The electron affinity, minimum direct gap, surface energy and ionisation energy of films that contain lead

Using LDA in SIESTA, I worked out the electron affinity, minimum direct gap, surface energy and ionisation energy for 6 films that contain lead, and these calculated values make up the table below.

\begin{tabular}{lrrrrrr}
\hline
crystal & crystal structure & film & electron affinity (eV) & minimum direct gap (eV) & surface energy (J/m²) & ionisation energy (eV) \\
\hline
SnPbTeSe(100) & P4/nmm & 4.4 Å & 3.708 & 1.22 & 0.37 & 4.8 \\
Pb2TeSe(11-20) & R-3m & 4.4 Å & 3.646 & 1.37 & 0.38 & 4.9 \\
Pb2SeS(110) & P4/mmm & 8.9 Å & 3.826 & 0.61 & 0.44 & 4.4 \\
MgPbTeSe(11-20) & R3m & 4.3 Å & 3.247 & 2.26 & 0.39 & 5.2 \\
PbS(001) & rock salt & 14.7 Å & 3.720 & 0.66 & 0.41 & 4.4 \\
SnPb2TeSe2(110) & I4/mmm & 9.2 Å & 3.990 & 0.30 & 0.41 & 4.3 \\
\hline
\end{tabular}

Without exception, ranking the crystals by electron affinity reverses their ranking by minimum direct gap. The minimum direct gap ranges from 0.30 eV for SnPb2TeSe2(110) up to 2.26 eV for MgPbTeSe(11-20).